For this table we took 19 crystals that contain tungsten and ran HSE06 calculations in VASP 6.6.1 to get their band gaps. All the crystal structures had been relaxed beforehand with PBE+D3(BJ), and those were the structures the calculations used. The mean atomic mass column came from the formulas, not from the calculations.

```
crystal     structure  band gap (eV)  mean atomic mass (u)
W2Te3Se          P3m1           1.06                 138.2
W2TeSe3        Pmn2_1           1.27                 122.0
W3MoTe2Se6       P3m1           1.05                 114.7
WTeS           P6_3mc           0.93                 114.5
HfWTe2S2        P-6m2           0.00                 113.6
W2Se3S             Cm           1.36                 106.1
HfWSe3S          P3m1           0.00                 105.2
WMoTe2S2         P3m1           0.83                  99.9
WMoTe2S2        P-6m2           0.24                  99.9
WSeS              R3m           1.35                  98.3
WSeS             P3m1           1.30                  98.3
WMoSe3S        Pmn2_1           1.28                  91.5
W2SeS3             Cm           1.41                  90.5
WS2         CdI2 type           0.00                  82.7
WMoSeS3            Cm           1.38                  75.8
Nb3WSe4S4          P1           0.00                  75.6
W3MoS8            R3m           1.45                  75.3
WS3            P6/mmm           0.00                  70.0
WMoS4            Pmma           1.35                  68.0
```

W2TeSe3 had a band gap of 1.27 eV and WMoSe3S one of 1.28 eV, nearly equal, yet the mean atomic mass of W2TeSe3 was 122.0 u and that of WMoSe3S was 91.5 u. We looked for a link between band gap and mean atomic mass and, for these crystals, did not find a clear one.